### Ionisation energy and minimum direct gap across sheets that contain oxygen

For 8 sheets that contain oxygen I calculated the ionisation energy and minimum direct gap with PBEsol+D3(BJ), using GPAW, and collected the results below. Structures: relaxed earlier with PBE+D3(BJ), then used as they were.

```json
[
  {"crystal": "SnO", "form": "2 layers", "ionisation energy (eV)": 4.4, "minimum direct gap (eV)": 2.066},
  {"crystal": "Sb2Te2O", "form": "single layer", "ionisation energy (eV)": 4.5, "minimum direct gap (eV)": 1.032},
  {"crystal": "TeO2", "form": "2 layers", "ionisation energy (eV)": 5.5, "minimum direct gap (eV)": 2.210},
  {"crystal": "Li4I2O", "form": "single layer", "ionisation energy (eV)": 6.0, "minimum direct gap (eV)": 4.636},
  {"crystal": "SbPO4", "form": "single layer", "ionisation energy (eV)": 6.4, "minimum direct gap (eV)": 4.307},
  {"crystal": "Bi2BrClO2", "form": "2 layers", "ionisation energy (eV)": 7.1, "minimum direct gap (eV)": 2.278},
  {"crystal": "BiClO", "form": "3 layers", "ionisation energy (eV)": 7.5, "minimum direct gap (eV)": 2.973},
  {"crystal": "LiIO4", "form": "4 layers", "ionisation energy (eV)": 8.4, "minimum direct gap (eV)": 1.941}
]
```

The highest ionisation energy belongs to LiIO4 (8.4 eV), the lowest to SnO (4.4 eV). Minimum direct gap and ionisation energy show no clear connection in this set of crystals.